The maximum shift of a host atom and outward shift of the neighbours reported here for 15 point defects in crystals that contain tantalum are calculated values. I obtained them with PET-OMat-S, as implemented in UPET, and list them in the table.

```
crystal      crystal structure                                               defect  max. shift of a host atom (Å)  mean outward shift of neighbours (Å)
ZrTa2Si6                  C222                         Ta vacancy, cell of 35 atoms                          0.158                                −0.060
Ta2W2Si7Ge                  Cm           Si vacancy (site 4 of 7), cell of 35 atoms                          0.119                                −0.002
TiTaSi4                   F222          Si vacancy (14-fold site), cell of 35 atoms                          0.103                                −0.029
TaCoW2                   F-43m                         Ta vacancy, cell of 31 atoms                          0.093                                −0.037
TaNbAl12Mo2               Pmmm           Al vacancy (site 2 of 6), cell of 31 atoms                          0.084                                −0.038
TiTaAl2                   Pmmm                  Al-on-Ta antisite, cell of 32 atoms                          0.076                                −0.012
Sr2TaAlO6                Fm-3m                  Al-on-Ta antisite, cell of 40 atoms                          0.073                                −0.041
TiTaSi2                   R-3m                         Si vacancy, cell of 27 atoms                          0.057                                 0.025
Ti3TaN4                  P-3m1    Ta-on-Ti antisite (site 1 of 2), cell of 32 atoms                          0.051                                 0.000
HfTa2Nb3N6                Amm2  N vacancy (next to 3 Nb and 3 Ta), cell of 23 atoms                          0.037                                −0.016
TiTaWN3                   P3m1                   W-on-Ti antisite, cell of 24 atoms                          0.029                                −0.019
Ta3NbC4                   Cmmm    Nb-on-Ta antisite (site 1 of 2), cell of 32 atoms                          0.024                                 0.024
Ta2NbC3                  P-3m1                  Nb-on-Ta antisite, cell of 24 atoms                          0.023                                 0.022
Ta3Nb                    Fm-3m                  Ta-on-Nb antisite, cell of 32 atoms                          0.020                                 0.010
HfTaNbC3                  I4mm                  Hf-on-Nb antisite, cell of 30 atoms                          0.015                                 0.011
```

In this set, the maximum shift of a host atom is largest for the Ta vacancy in ZrTa2Si6 and smallest for the Hf-on-Nb antisite in HfTaNbC3, at 0.158 Å and 0.015 Å respectively. The outward shift of the neighbours and the maximum shift of a host atom broadly run against each other in this table. A larger outward shift of the neighbours usually comes with a smaller maximum shift of a host atom. This does not hold for the Si vacancy in Ta2W2Si7Ge and the Al-on-Ta antisite in Sr2TaAlO6. Although the Si vacancy in Ta2W2Si7Ge has the larger outward shift of the neighbours (−0.002 Å against −0.041 Å), its maximum shift of a host atom (0.119 Å) is larger than that of the Al-on-Ta antisite in Sr2TaAlO6 (0.073 Å). I find a mean maximum shift of a host atom of 0.109 Å for the 4 crystals that contain silicon, and of 0.048 Å for the rest.